Included here are 16 point defects in crystals that contain silicon, each with its change in volume per atom and distance to the site's neighbours. The calculations were carried out in the unnamed code at the LDA level.

```
crystal,crystal structure,defect,change in volume (%),mean distance to neighbours (Å)
WSiGe,Cmmm,25% Sn,4.04,2.7123
SiGe3,P3m1,"12.5% Bi, −0.75% biaxial strain in the (0001) plane",1.36,2.6529
Ti3IrSi4,Pm,"Ag-doped, cell of 32 atoms",1.39,2.6210
SiGe2Sn,P3m1,"Sb-doped, +2% biaxial strain in the (0001) plane, cell of 36 atoms",0.00,2.6200
SiGe9,R3m,"Sb-doped, cell of 40 atoms",2.07,2.6012
RuSi,CsCl type,"Sb-doped, cell of 32 atoms",2.37,2.5884
Si3Sn,P-4m2,25% In,-0.20,2.5256
Si2Ge3C,Imm2,16.7% Bi,7.26,2.4849
CeIr2Si2,P4/nmm,"Ge-doped, cell of 30 atoms",0.56,2.4649
NbSiC2,P6_3mc,"As-doped, cell of 32 atoms",2.81,2.4199
Si7Ge3,Cm,"As-doped, cell of 30 atoms",0.08,2.4160
Si6SnC,P-42m,"Sb-doped, cell of 32 atoms",2.24,2.3660
Si4GeSn3,P-43m,"P-doped, cell of 32 atoms",-0.41,2.3649
Si4Ge2C,Cm,8.33% Ga,-0.11,2.3417
Si7SnC8,F-43m,12.5% As,9.13,2.2425
SiC,wurtzite,"Ge-doped, cell of 36 atoms",4.48,2.1695
```

Across the set, change in volume per atom ranges from -0.41 % for P-doped Si4GeSn3 to 9.13 % for Si7SnC8 with 12.5% As. No consistent link between distance to the site's neighbours and change in volume per atom is apparent in these data.